Computed elastic constant C44, Debye temperature and maximum zone-centre phonon frequency without LO shift for crystals of space group P4/mmm that contain silver

Values for elastic constant C44, Debye temperature and maximum zone-centre phonon frequency without LO shift of 15 crystals of space group P4/mmm that contain silver come from PBEsol calculations run in the unnamed code.

```
crystal	C44 (GPa)	elastic Debye temperature (K)	max. phonon at Γ, no LO shift (cm⁻¹)
La2CuAg	25.4	175.9	118.3
SrIn2Ag	29.1	190.6	136.2
TaNbAg2	95.5	239.0	199.8
Zr4AgAu	71.0	267.9	208.7
ZnNiAg2	78.0	320.8	214.5
TiAgIr2	150.1	378.9	225.7
Sc2GaAg	61.3	319.9	240.9
NiCu2Ag	88.8	341.0	247.8
Cu5Ag	82.6	329.9	250.2
AgRh3	120.1	409.3	252.2
Co2AgMo	102.2	398.1	264.8
Ta2Al5Ag	81.0	405.6	320.7
Al3Co2Ag	86.5	454.7	374.5
Al4Ni3Ag	104.9	454.1	382.5
SrAgO2	27.5	387.7	564.2
```

- The highest Debye temperature belongs to Al3Co2Ag (454.7 K) and the lowest to La2CuAg (175.9 K).
- A higher Debye temperature usually goes with a higher maximum zone-centre phonon frequency without LO shift.
- One exception is AgRh3. Its Debye temperature is higher than that of SrAgO2 (409.3 K vs 387.7 K), but its maximum zone-centre phonon frequency without LO shift is lower (252.2 cm⁻¹ vs 564.2 cm⁻¹).
- The Debye temperature averages 438.1 K over the 3 crystals that contain aluminium and 313.2 K over the rest.